## A table of transverse speed of sound and maximum zone-centre phonon frequency without LO shift for crystals of space group Fmm2

For 8 crystals of space group Fmm2 I computed the transverse speed of sound and maximum zone-centre phonon frequency without LO shift with PBEsol in the unnamed code. The table gives the results.

```
crystal       transverse speed of sound (km/s)  max. phonon at Γ, no LO shift (cm⁻¹)
V3MoSi2                                   4.19                                   515
V3WSi2                                    3.73                                   522
TiTa3Si2                                  3.37                                   444
ZrTa3Si2                                  3.30                                   424
HfTa3Si2                                  3.14                                   418
CdCu2SiSe2S2                              2.35                                   457
TiZnCu2Se2S2                              1.90                                   401
Ga2Ag2TeSe3                               1.73                                   250
```

In general, where the maximum zone-centre phonon frequency without LO shift is higher, the transverse speed of sound tends to be higher too. An exception to this tendency: CdCu2SiSe2S2 has a maximum zone-centre phonon frequency without LO shift of 457 cm⁻¹, above the 424 cm⁻¹ of ZrTa3Si2, but its transverse speed of sound (2.35 km/s) is lower than that of ZrTa3Si2 (3.30 km/s).